Calculated surface energy and mean nearest-neighbour distance for films with (10-10) faces

For 11 films with (10-10) faces we calculated the surface energy and mean nearest-neighbour distance with LDA in Quantum ESPRESSO, and the table collects the results.

| crystal | crystal structure | film | surface energy (J/m²) | mean nearest-neighbour distance (Å) |
|---|---|---|---|---|
| RbC8(10-10) | P6/mmm | 12.8 Å | 3.041 | 1.59 |
| NbSiC2(10-10) | P6_3mc | 13.8 Å | 1.697 | 1.91 |
| Mg2CdO3(10-10) | P-3m1 | 5.3 Å | 2.507 | 1.94 |
| InN(10-10) | wurtzite | 12.2 Å | 1.527 | 2.09 |
| Fe2Ni(10-10) | CdI2 type | 16.8 Å | 2.849 | 2.33 |
| AlCo2Pb2(10-10) | P-3m1 | 3.5 Å | 1.546 | 2.43 |
| NiPd(10-10) | R-3m | 6.1 Å | 2.231 | 2.43 |
| Pd2Ge(10-10) | P-62m | 11.5 Å | 1.733 | 2.46 |
| CuSn(10-10) | NiAs type | 10.6 Å | 1.065 | 2.53 |
| Ru(10-10) | hcp | 7.0 Å | 3.552 | 2.58 |
| Ti(10-10) | P6/mmm | 9.0 Å | 2.394 | 2.61 |

If you look for a relation between the surface energy and the mean nearest-neighbour distance here, you won't find a clear one. If you scan the surface energy column, the top value belongs to Ru(10-10) with 3.552 J/m² and the bottom value to CuSn(10-10) with 1.065 J/m².